# Crystals that contain antimony, calculated mean nearest-neighbour distance and density

This memo covers 16 crystals that contain antimony. Their mean nearest-neighbour distance and density were calculated with UPET using PET-OMat-S, and the results are tabulated below. Mean atomic mass is included for reference. It is set by the formula and is not a calculated quantity.

```
crystal        structure  mean nearest-neighbour distance (Å)  mean atomic mass (u)  density (g/cm³)
KMgSb             P6_3mc                                3.078                 61.72              2.5
GaSbP2             P-4m2                                2.480                 63.36              4.2
TiAl2GaSb2As2       Pmm2                                2.589                 70.61              4.3
Al3Ga3Sb3As2P       P31m                                2.502                 69.68              4.4
Al3Ga2Sb5           Imm2                                2.692                 82.92              4.6
NaSc3HgSb4         P-43m                                2.914                 93.94              4.6
Ga4SbAs2P             Pm                                2.471                 72.68              4.9
Ga4SbAs3           P-43m                                2.531                 78.18              5.1
Ga5Sb4N             Imm2                                2.412                 84.97              5.5
SiSb           rock salt                                2.819                 74.92              5.6
CdSb4             P2_1/c                                2.875                119.89              5.9
In8Sb7As              R3                                2.823                115.36              5.9
CaTiCd4Sb4          P2/m                                2.948                102.46              6.2
CoCuSbAs            P3m1                                2.476                 79.79              7.9
Ga2Ru3Sb2           C2/m                                2.577                 98.03              8.5
AuSn2Sb2            C2/c                                2.882                135.58              8.6
```

For density, the extremes are AuSn2Sb2 at 8.6 g/cm³ and KMgSb at 2.5 g/cm³, the former being the highest and the latter the lowest in the table. Crystals whose mean atomic mass is higher mostly show a higher density as well.

NaSc3HgSb4 and SiSb are an exception: the mean atomic mass of NaSc3HgSb4 is higher (93.94 u against 74.92 u), but its density of 4.6 g/cm³ is lower than that of SiSb (5.6 g/cm³). The lower density of NaSc3HgSb4 follows from the space its atoms occupy. Its volume per atom is 34.04 Å³, against 22.39 Å³ for SiSb, which outweighs the higher mean atomic mass.